All entries are calculated values: the density and volume per atom of 7 crystals of three elements, computed with PET-MAD-S 1.6 using UPET 0.3.1.

<table>
<tr><th>crystal</th><th>structure</th><th>density (g/cm³)</th><th>volume per atom (Å³)</th></tr>
<tr><td>YBiCl6</td><td>P4/mmm</td><td>2.78</td><td>38.147</td></tr>
<tr><td>HfGeO4</td><td>F-43m</td><td>3.48</td><td>25.079</td></tr>
<tr><td>Al2GaSb3</td><td>Imm2</td><td>4.61</td><td>29.348</td></tr>
<tr><td>Cd2TeS</td><td>P-4m2</td><td>5.31</td><td>30.035</td></tr>
<tr><td>Cu3AsSe4</td><td>Amm2</td><td>5.56</td><td>21.701</td></tr>
<tr><td>CaPbF4</td><td>P4/mmm</td><td>5.80</td><td>15.423</td></tr>
<tr><td>GaInN2</td><td>Ima2</td><td>6.58</td><td>13.412</td></tr>
</table>

With 38.147 Å³, YBiCl6 has the largest volume per atom of all entries, whereas the volume per atom of GaInN2, 13.412 Å³, is the smallest. A higher density is, for most entries, accompanied by a smaller volume per atom.

The trend does not hold for Cd2TeS and HfGeO4. Although the density of Cd2TeS, 5.31 g/cm³, is higher than that of HfGeO4, 3.48 g/cm³, the volume per atom of Cd2TeS (30.035 Å³) is larger than that of HfGeO4 (25.079 Å³). That Cd2TeS is denser than HfGeO4 while having the larger volume per atom is explained by the heavier atoms of Cd2TeS, with a mean atomic mass of 96.1 u against 52.5 u. Density is mean atomic mass divided by volume per atom, so this is the whole explanation.